### Table of work function and density of states near the Fermi level for films with (001) faces

We calculated the work function and density of states near the Fermi level of 8 films with (001) faces with WC in GPAW. The results are collected in the table below. The crystal structures were relaxed beforehand with a different method, PBE.

\begin{tabular}{lrrrr}
\hline
crystal & crystal structure & film & work function (eV) & DOS within 0.2 eV of the Fermi level (states/eV per atom) \\
\hline
Mo(001) & bcc & 4.7 Å & 4.10 & 2.253 \\
FeNiCu3(001) & – & 11 Å, Fe at the surface & 4.09 & 0.734 \\
NiSi(001) & P2\_13 & 9.0 Å & 4.78 & 0.354 \\
WSi2(001) & I4/mmm & 11.7 Å & 4.53 & 0.525 \\
NiCu3Ag(001) & – & 11 Å, Ag at the surface & 4.30 & 0.490 \\
MoSi2(001) & I4/mmm & 3.9 Å & 4.46 & 1.145 \\
AlCo(001) & P2\_13 & 6.9 Å & 4.54 & 1.199 \\
Al5Cd(001) & P2/m & 21.6 Å & 4.04 & 0.435 \\
\hline
\end{tabular}

Knowing the work function of a crystal in this table does not tell us much about its density of states near the Fermi level. Mo(001) and FeNiCu3(001) have nearly the same work function (4.10 eV and 4.09 eV), but clearly different densities of states near the Fermi level (2.253 states/eV per atom and 0.734 states/eV per atom).